## Results for point defects in crystals that contain gallium: defect formation energy and outward shift of the neighbours

The table below lists the defect formation energy and outward shift of the neighbours of 12 point defects in crystals that contain gallium, all calculated with MACE-MPA-0 in MACE.

| crystal | crystal structure | defect | defect formation energy (eV) | mean outward shift of neighbours (Å) |
|---|---|---|---|---|
| GaInPt | half-Heusler | Pt-on-In antisite, cell of 24 atoms | 0.79 | -0.06 |
| Ga3In2As4P | R3m | As-on-In antisite (next to 1 As and 3 P), cell of 30 atoms | 1.52 | -0.04 |
| AlGa4As4P | R3m | Ga vacancy (site 3 of 4), cell of 29 atoms | 2.69 | -0.26 |
| Ga7InAs8 | Cm | Ga vacancy (site 6 of 7), cell of 31 atoms | 2.39 | -0.24 |
| Ga3As2P | P3m1 | P-on-As antisite (site 1 of 2), −0.75% biaxial strain in the (0001) plane, cell of 24 atoms | -0.21 | -0.07 |
| AlGaCu2O4 | P-3m1 | Cu vacancy, cell of 31 atoms | 0.70 | 0.04 |
| GaIn2Te3 | Immm | Te-on-In antisite, cell of 30 atoms | 0.83 | -0.01 |
| GaIn3N4 | Pm | In-on-Ga antisite, cell of 32 atoms | 0.89 | 0.17 |
| AlGa2InO6 | Cm | Al-on-Ga antisite (6-fold site), cell of 30 atoms | -2.83 | -0.07 |
| AlGa5PN5 | R3 | P-on-N antisite (site 3 of 3), cell of 24 atoms | 1.75 | 0.27 |
| AlGaF6 | P4/mmm | Al-on-Ga antisite, cell of 32 atoms | -3.79 | -0.06 |
| Al4GaSb5 | Imm2 | Sb-on-Al antisite (site 1 of 2), cell of 30 atoms | 1.14 | 0.20 |

The outward shift of the neighbours spans from -0.26 Å for the Ga vacancy in AlGa4As4P up to 0.27 Å for the P-on-N antisite in AlGa5PN5. The defect formation energy does not follow the outward shift of the neighbours in any obvious pattern within this set. The 4 crystals that contain arsenic have a mean outward shift of the neighbours of -0.15 Å. The others average 0.06 Å. Defect energies are given for neutral defects, with atoms exchanged with the pure elements.